For 16 films with (11-20) faces that contain selenium the table gives band gap, mean nearest-neighbour distance and surface energy, each value calculated at the PBE level with GPAW.

| crystal | crystal structure | film | band gap (eV) | mean nearest-neighbour distance (Å) | surface energy (J/m²) |
|---|---|---|---|---|---|
| Pb3Te2Se(11-20) | P-3m1 | 6.8 Å | 0.000 | 3.096 | 0.432 |
| Pb2TeSe(11-20) | R-3m | 9.0 Å | 1.022 | 2.933 | 0.225 |
| BaPbSeS(11-20) | R3m | 4.5 Å | 2.397 | 2.791 | 0.277 |
| Hg2TeSe(11-20) | P3m1 | 6.9 Å | 1.034 | 2.702 | 0.093 |
| GeSnTeSe(11-20) | R3m | 4.2 Å | 0.995 | 2.700 | 0.159 |
| Cd2TeSe(11-20) | P3m1 | 4.5 Å | 2.150 | 2.645 | 0.157 |
| GaSe(11-20) | NiAs type | 7.7 Å | 0.657 | 2.595 | 0.084 |
| GeSnSe2(11-20) | R3m | 6.2 Å | 0.584 | 2.578 | 0.296 |
| Hg2SeS(11-20) | P3m1 | 6.5 Å | 1.199 | 2.557 | 0.137 |
| ZnCdTeSe(11-20) | R3m | 8.8 Å | 1.443 | 2.539 | 0.246 |
| Mg2GeSe3(11-20) | P-3m1 | 3.9 Å | 2.075 | 2.537 | 0.243 |
| CrAgSe2(11-20) | R3m | 5.6 Å | 0.000 | 2.486 | 0.473 |
| MgZnSe2(11-20) | R3m | 6.2 Å | 2.250 | 2.462 | 0.393 |
| Li4SeS(11-20) | R-3m | 10.4 Å | 3.153 | 2.460 | 0.445 |
| Li3LaSeC(11-20) | P3m1 | 8.1 Å | 1.124 | 2.289 | 0.484 |
| ZnCuSeS(11-20) | P3m1 | 3.8 Å | 0.000 | 2.233 | 0.323 |

Knowing the band gap of a crystal here doesn't tell you much about its mean nearest-neighbour distance, since the two aren't related in any obvious way.